Calculations with HSE06@PBE in GPAW were made for 12 sheets that contain iodine, and the ionisation energy and minimum direct gap obtained from them are listed below. All structures used here had first been relaxed with PBE+D3(BJ).

```
crystal                           form  ionisation energy (eV)  minimum direct gap (eV)
LiIO4                         4 layers                    9.76                    3.753
SrPbI2Br2                     2 layers                    7.12                    3.769
LaIO                          2 layers                    7.11                    5.184
CdI2       parallel, I over a deeper I                    6.82                    3.405
MgHgI4                        2 layers                    6.75                    2.716
BiSbS2I2                  single layer                    6.68                    2.568
Li4I2O                        2 layers                    6.67                    5.683
BiSbI6                    single layer                    6.59                    3.083
PbI2                          3 layers                    6.59                    2.964
MgPb3I8                       2 layers                    6.51                    3.221
Sb2SeSI2                      2 layers                    6.49                    2.155
BiSbSe2I2                     2 layers                    6.47                    2.103
```

Of all the crystals listed, LiIO4 had the highest ionisation energy and BiSbSe2I2 the lowest. Where the ionisation energy was higher, the minimum direct gap was mostly larger too. An exception was found in BiSbS2I2 and MgPb3I8. Although the ionisation energy was higher for BiSbS2I2 (6.68 eV) than for MgPb3I8 (6.51 eV), the minimum direct gap of BiSbS2I2 was smaller: 2.568 eV against 3.221 eV. The comparison of LiIO4 with Li4I2O gave one more exception. In spite of the higher ionisation energy of LiIO4, 9.76 eV compared with 6.67 eV, its minimum direct gap of 3.753 eV was smaller than the 5.683 eV of Li4I2O. Averaged over the 3 crystals that contain oxygen, the ionisation energy came to 7.85 eV, against 6.67 eV for the remaining crystals.